Table of volume per atom, minimum direct gap and density for crystals of space group P-3m1 that contain oxygen

For 11 crystals of space group P-3m1 that contain oxygen we computed the volume per atom, minimum direct gap and density with r2SCAN+D3(BJ) in the unnamed code, and the results are collected in the table. The mean atomic mass is not a calculated property here. It is taken straight from the composition given by the formula.

| crystal | volume per atom (Å³) | minimum direct gap (eV) | mean atomic mass (u) | density (g/cm³) |
|---|---|---|---|---|
| Bi2O3 | 15.147 | 1.919 | 93.2 | 10.22 |
| LuInCu2O4 | 13.945 | 1.385 | 60.1 | 7.16 |
| Sb2O3 | 13.948 | 0.958 | 58.3 | 6.94 |
| La2O3 | 16.258 | 4.346 | 65.2 | 6.66 |
| GaInCu2O4 | 12.137 | 1.544 | 47.0 | 6.42 |
| HfW2O8 | 15.946 | 4.302 | 61.3 | 6.38 |
| LaLuAl2O6 | 12.274 | 4.409 | 46.4 | 6.28 |
| ScGaCu2O4 | 11.677 | 2.123 | 38.2 | 5.44 |
| ZnH2O2 | 7.912 | 3.461 | 19.9 | 4.17 |
| Mg2SiO4 | 10.283 | 5.723 | 20.1 | 3.25 |
| MgMn2O8 | 13.413 | 1.911 | 23.8 | 2.95 |

A higher density is usually found in the crystals with a higher mean atomic mass, although not in every case. An example that breaks the trend is La2O3, which has a higher mean atomic mass than LuInCu2O4 (65.2 u and 60.1 u) but a density that is lower (6.66 g/cm³ and 7.16 g/cm³).

It can seem odd that La2O3 is less dense than LuInCu2O4 while having heavier atoms. The explanation is the volume per atom, 16.258 Å³ for La2O3 against 13.945 Å³ for LuInCu2O4. A further exception is HfW2O8 compared with Sb2O3: HfW2O8 has the higher mean atomic mass (61.3 u against 58.3 u), yet its density is lower (6.38 g/cm³ against 6.94 g/cm³). HfW2O8 loses on density because its atoms take up more room, 15.946 Å³ per atom compared with 13.948 Å³ for Sb2O3. Their greater mass does not make up for that. The highest density belongs to Bi2O3 (10.22 g/cm³), the lowest density to MgMn2O8 (2.95 g/cm³).